For 12 crystals of space group P-6m2 that contain sulfur, we calculated the formation energy, maximum zone-centre phonon frequency without LO shift and lattice parameter a with rVV10, using the unnamed plane-wave code. The results are collected in the table below. Keep in mind that the mean atomic mass comes from the formula alone, not from the calculations.

```
crystal    formation energy (eV/atom)  max. phonon at Γ, no LO shift (cm⁻¹)  mean atomic mass (u)   a (Å)
CdHgS2                          -0.24                                   268                    94  4.2686
InS                             -0.62                                   277                    73  3.9467
CdSnS2                          -0.41                                   288                    74  4.1536
ZrSnTe2S2                       -0.46                                   295                    88  3.8245
CdZnS2                          -0.52                                   306                    60  4.0636
MgCdS2                          -0.89                                   344                    50  4.2226
VSbS4                           -0.39                                   346                    50  3.4327
ZnSnS2                          -0.55                                   347                    62  3.8774
NbSbS4                          -0.54                                   356                    57  3.5023
TaSbS4                          -0.52                                   370                    72  3.4851
TiMo3S8                         -1.04                                   436                    49  3.2501
BeHgS2                          -0.41                                   708                    68  3.7222
```

CdHgS2 has the largest lattice parameter a in the table, 4.2686 Å, and TiMo3S8 the smallest, 3.2501 Å. As a rule, the maximum zone-centre phonon frequency without LO shift tends to be lower where the lattice parameter a is larger. Compare MgCdS2 and InS: MgCdS2 has a larger lattice parameter a, 4.2226 Å against 3.9467 Å, and still its maximum zone-centre phonon frequency without LO shift of 344 cm⁻¹ is higher than the 277 cm⁻¹ of InS. Comparing BeHgS2 with VSbS4 gives another case of this kind. The lattice parameter a is larger for BeHgS2, 3.7222 Å against 3.4327 Å for VSbS4, but the maximum zone-centre phonon frequency without LO shift of BeHgS2, at 708 cm⁻¹, is higher than the 346 cm⁻¹ found for VSbS4. For VSbS4 3.4327 Å, NbSbS4 3.5023 Å, TaSbS4 3.4851 Å, where one element moves down a group, the lattice parameter a shows no steady trend. Averaged over the 4 crystals that contain cadmium, the lattice parameter a is 4.1771 Å. For the rest it is 3.6301 Å.